The values in the following table, the density of states near the Fermi level and work function of 6 films with (111) faces, were obtained from PBEsol calculations in PySCF. The calculations use crystal structures that had already been relaxed with another method, PBE.

```
crystal      crystal structure                     film  DOS within 0.2 eV of the Fermi level (states/eV per atom)  work function (eV)
Pd(111)                    fcc                    6.8 Å                                                       2.51                 5.2
PtSn2(111)            fluorite                    7.6 Å                                                       0.52                 4.2
Au(111)                      –  12 Å, Au at the surface                                                       0.31                 5.3
PdPt3(111)          Cu3Au type                    9.1 Å                                                       1.99                 5.7
Ru(111)                    fcc                   11.0 Å                                                       1.28                 5.2
Au3Pt2(111)                  –  12 Å, Pt at the surface                                                       0.61                 6.0
```

At 6.0 eV, the work function of Au3Pt2(111) is the largest in the table. At the other end stands PtSn2(111), whose work function of 4.2 eV is the smallest. Knowing the density of states near the Fermi level of one of these crystals tells us little about its work function.